# Longitudinal speed of sound and lattice parameter a, calculated for crystals with the fcc structure

This brief covers 15 crystals with the fcc structure. Their longitudinal speed of sound and lattice parameter a were calculated with PBEsol, run in VASP 6.6.1.

| crystal | longitudinal speed of sound (km/s) | a (Å) |
|---|---|---|
| Zr | 4.5 | 4.47 |
| Ru | 7.0 | 3.77 |
| Ni | 6.3 | 3.46 |
| Y | 4.0 | 4.97 |
| Pt | 4.2 | 3.92 |
| Hf | 3.6 | 4.41 |
| Gd | 2.7 | 4.96 |
| Mg | 5.7 | 4.49 |
| Pd | 4.8 | 3.87 |
| Sc | 5.3 | 4.55 |
| Be | 11.9 | 3.15 |
| Ca | 4.2 | 5.46 |
| Tc | 6.8 | 3.83 |
| Rh | 6.5 | 3.78 |
| Pb | 2.4 | 4.93 |

Of all the entries, Be has the highest longitudinal speed of sound, at 11.9 km/s. The lowest longitudinal speed of sound, 2.4 km/s, is found for Pb. Where the longitudinal speed of sound is higher, the lattice parameter a is mostly smaller. Compare Sc with Pt: the longitudinal speed of sound is 5.3 km/s against 4.2 km/s, so higher for Sc, while the lattice parameter a of Sc is larger, 4.55 Å against 3.92 Å. Similarly, Ca has a higher longitudinal speed of sound than Pb, at 4.2 km/s compared with 2.4 km/s, while its lattice parameter a is larger, at 5.46 Å compared with 4.93 Å.